The table lists longitudinal speed of sound and elastic constant C33 for 9 crystals that contain tellurium, calculated with MACE-MPA-0 in MACE.

| crystal | structure | longitudinal speed of sound (km/s) | C33 (GPa) |
|---|---|---|---|
| Cd4SnTeS4 | R3m | 3.80 | 88 |
| Zn3Te2Se | P3m1 | 3.78 | 86 |
| MnCdTe2 | R-3m | 3.30 | 77 |
| Mg6TeSe4S | P3m1 | 4.65 | 69 |
| MgPbTeSe | R3m | 3.31 | 63 |
| BeTeO4 | I-4 | 3.77 | 60 |
| Sn4Te3S5 | R3m | 3.11 | 46 |
| In2CdTe4 | I-4 | 2.77 | 37 |
| TiAlAgTe4 | I-4 | 2.29 | 35 |

- Where the elastic constant C33 is higher, the longitudinal speed of sound is mostly higher as well.
- Against the trend, Zn3Te2Se, although its elastic constant C33 (86 GPa) is higher than that of Mg6TeSe4S (69 GPa), has a longitudinal speed of sound of 3.78 km/s, which is lower than the 4.65 km/s of Mg6TeSe4S.
- The comparison of MnCdTe2 with BeTeO4 is also not in line with the tendency: MnCdTe2 has the higher elastic constant C33 of the two (77 GPa for MnCdTe2, 60 GPa for BeTeO4), and nevertheless its longitudinal speed of sound is lower (3.30 km/s for MnCdTe2, 3.77 km/s for BeTeO4).
- Across the table, the elastic constant C33 ranges from 35 GPa for TiAlAgTe4 to 88 GPa for Cd4SnTeS4.